The following table reports calculated values of the elastic constant C13 and elastic constant C12 for 11 crystals of space group R32, obtained at the PET-OMat-S level in UPET 0.3.1.

```
crystal   C13 (GPa)  C12 (GPa)
Zr3Nb2Al      88.56        608
TaW2N3       230.09        205
Ta3P2C       165.56        144
Ti3Al2W3     128.64        116
Mn3Fe8Co      72.71        101
Zr3Ti2Al      65.71         64
LiFeC2O6      17.91         47
LiCrC2O6      18.93         44
Al5Mo        108.58         40
Ba3SrSi8      31.45         34
SiO2          61.52         30
```

Taken together, the entries show the elastic constant C12 growing with the elastic constant C13 in most cases, so that a higher elastic constant C13 mostly goes with a higher elastic constant C12. A counterexample is provided by Al5Mo, whose elastic constant C13 is higher than that of Zr3Ti2Al (108.58 GPa against 65.71 GPa) while its elastic constant C12 is lower (40 GPa against 64 GPa). SiO2 has the lowest elastic constant C12 in the table, 30 GPa, whereas that of Zr3Nb2Al, 608 GPa, is the highest.